## Computed values of band gap and electron affinity for films that contain tin

For 10 films that contain tin, the band gap and electron affinity were calculated with PBEsol, using SIESTA, and are given below. Before these calculations, all structures had been relaxed with r2SCAN.

```
crystal          crystal structure              film  band gap (eV)  electron affinity (eV)
BaSnS2(010)                 P2_1/c            12.1 Å           1.90                     1.7
SnC(110)               zinc blende   3.6 Å, H-capped           3.12                     1.9
SrSnS2(010)                 P2_1/c            11.7 Å           1.62                     2.2
WSnO4(110)                  I4_1md             4.8 Å           3.42                     2.8
NaSnP(11-20)                P6_3mc             3.9 Å           0.84                     2.8
Si2Ge3Sn(100)               Pmn2_1   4.0 Å, H-capped           2.08                     2.8
SrAlSnH(11-20)                P3m1             4.5 Å           0.44                     3.1
Ge3Sn(11-20)                   R3m   8.3 Å, H-capped           0.86                     3.5
GeSn(10-10)               wurtzite  11.2 Å, H-capped           0.43                     3.8
Sn3TeSeS(11-20)               P3m1             6.4 Å           0.57                     4.0
```

- The calculated band gap was largest for WSnO4(110) (3.42 eV) and smallest for GeSn(10-10) (0.43 eV).
- In most cases, a larger electron affinity went with a smaller band gap.
- WSnO4(110) and BaSnS2(010) went against this. With an electron affinity of 2.8 eV, WSnO4(110) exceeded BaSnS2(010), at 1.7 eV, yet the band gap of WSnO4(110) was 3.42 eV and thus larger than the 1.90 eV of BaSnS2(010).
- The values for Si2Ge3Sn(100) and SrSnS2(010) did not follow the tendency either. The electron affinity was 2.8 eV for Si2Ge3Sn(100) and 2.2 eV for SrSnS2(010), so it was larger for Si2Ge3Sn(100), and yet the band gap of Si2Ge3Sn(100), at 2.08 eV, was larger than the 1.62 eV of SrSnS2(010).